Table of band gap and effective hole mass for crystals that contain oxygen

We calculated the band gap and effective hole mass of 14 crystals that contain oxygen with LDA+U in SIESTA. The results are collected in the table. The crystal structures were relaxed beforehand with PBEsol.

```
crystal                band gap (eV)  hole mass (mₑ)
ZrTiPb2O6 (P4/mcc)               2.1           0.480
Cu8SeSO2 (F-43m)                 1.5           0.510
ZrTiPb2O6 (P4mm)                 2.2           0.520
ZrTiPb2O6 (P4/mbm)               1.8           0.593
MnSO4 (Cmcm)                     3.6           1.116
Li4Ti2SiGeO10 (P-4m2)            3.8           1.496
Mg2TiSnO6 (R3)                   3.2           1.792
LiNbO3 (R3c)                     3.4           1.833
HfSi2GeO8 (I-4m2)                1.3           1.889
Li2TaSbO6 (R-3)                  2.8           1.944
ZrTiO4 (I4_1md)                  2.6           2.057
MnCO3 (R-3c)                     3.6           2.090
NiCO3 (R-3c)                     3.6           2.551
Ba3VMnO8 (R3m)                   1.8           3.457
```

The band gap ranges from 1.3 eV for HfSi2GeO8 to 3.8 eV for Li4Ti2SiGeO10. Within this set, knowing the effective hole mass of a crystal says little about its band gap.

Whether every crystal listed here can be synthesized is not established by these calculations. Some are known only as hypothetical structures.